The table below collects the gap between filled and empty levels, maximum shift of a host atom and outward shift of the neighbours for 11 point defects in crystals that contain silicon, computed with PBEsol in VASP 6.6.1.

```
crystal,crystal structure,defect,gap between filled and empty levels (eV),max. shift of a host atom (Å),mean outward shift of neighbours (Å)
SiGeSn2O8,Pm,"Sn-on-Ge antisite, cell of 48 atoms",1.644,0.129,0.1
SiSn3O8,R-3,"Sn vacancy, cell of 23 atoms",0.000,0.260,0.1
Y3SiF5,P-62m,"F vacancy (3-fold site), cell of 26 atoms",0.000,0.042,0.0
SiGe5N8,Pm,"N vacancy (site 8 of 8), cell of 27 atoms",0.000,0.081,-0.1
Mg2SiO4,spinel,"O vacancy, cell of 27 atoms",2.485,0.092,-0.1
SiGe2SnO8,Cmm2,"O vacancy (next to 2 Ge and 1 Sn), cell of 23 atoms",1.582,0.336,-0.1
Si2GeSn,P-4m2,"Si-on-Sn antisite, cell of 32 atoms",0.145,0.174,-0.2
Li2SiO3,Cmc2_1,"O vacancy (4-fold site), cell of 35 atoms",3.928,0.265,-0.2
Si5Ge,Cm,"Si vacancy (site 4 of 10), cell of 35 atoms",0.000,0.471,-0.3
Si7Sn,Cm,"Sn vacancy, cell of 31 atoms",0.000,0.575,-0.4
Si3As4,P-43m,"As vacancy, cell of 27 atoms",0.000,1.217,-0.5
```

If we take just the 5 crystals that contain oxygen, their outward shift of the neighbours averages 0.0 Å, against -0.2 Å for the other crystals. Most of the time, the crystal with the larger outward shift of the neighbours is the one with the smaller maximum shift of a host atom.

One exception is the Sn vacancy in SiSn3O8 against the N vacancy in SiGe5N8: the Sn vacancy in SiSn3O8 has the larger outward shift of the neighbours (0.1 Å against -0.1 Å), yet its maximum shift of a host atom is larger, 0.260 Å against 0.081 Å. Next, the O vacancy in SiGe2SnO8 and the Si-on-Sn antisite in Si2GeSn give us one more exception. Even though the O vacancy in SiGe2SnO8 has the larger outward shift of the neighbours (-0.1 Å, compared with -0.2 Å for the Si-on-Sn antisite in Si2GeSn), the maximum shift of a host atom of the O vacancy in SiGe2SnO8 is larger, at 0.336 Å against 0.174 Å.